Calculated mean nearest-neighbour distance and density of crystals of three elements

This table gives calculated mean nearest-neighbour distance and density for 15 crystals of three elements. The calculations used PBEsol and were run in VASP. Mean atomic masses were taken from the formulas rather than calculated.

| crystal | structure | mean nearest-neighbour distance (Å) | density (g/cm³) | mean atomic mass (u) |
|---|---|---|---|---|
| FeCO3 | R-3c | 1.459 | 4.09 | 23.2 |
| Mg3WO6 | P2_1/c | 1.956 | 5.74 | 35.3 |
| In5BN6 | P3m1 | 2.007 | 6.61 | 55.7 |
| HfNb7N8 | Cmmm | 2.174 | 9.21 | 58.8 |
| Zr4MoN5 | R-3m | 2.239 | 7.74 | 53.1 |
| Y4InN5 | Immm | 2.394 | 6.42 | 54.0 |
| MgBeSe2 | R-3m | 2.535 | 4.60 | 47.8 |
| LaOs2Si2 | I4/mmm | 2.566 | 10.92 | 115.1 |
| Cd3Se2S | Cm | 2.573 | 5.39 | 87.9 |
| FeCoPt2 | Heusler | 2.587 | 15.73 | 126.2 |
| Cu4Ag3Rh | Pmm2 | 2.604 | 10.33 | 85.1 |
| Ga2InBi3 | P3m1 | 2.768 | 7.22 | 146.9 |
| CsSc2P2 | I4/mmm | 2.859 | 3.21 | 57.0 |
| Ce2BiSb | R-3m | 3.147 | 8.04 | 152.7 |
| KLaCd4 | F-43m | 3.187 | 6.68 | 104.6 |

Of all entries, KLaCd4 has the largest mean nearest-neighbour distance (3.187 Å) and FeCO3 the smallest mean nearest-neighbour distance (1.459 Å). There is a clear tendency here. Where the mean atomic mass is higher, the mean nearest-neighbour distance is usually larger too. LaOs2Si2 and CsSc2P2 go against this. LaOs2Si2 has the higher mean atomic mass (115.1 u against 57.0 u), yet its mean nearest-neighbour distance is smaller (2.566 Å against 2.859 Å). In5BN6 and MgBeSe2 are another exception. In5BN6 has the higher mean atomic mass (55.7 u against 47.8 u), yet its mean nearest-neighbour distance is smaller than that of MgBeSe2: 2.007 Å against 2.535 Å.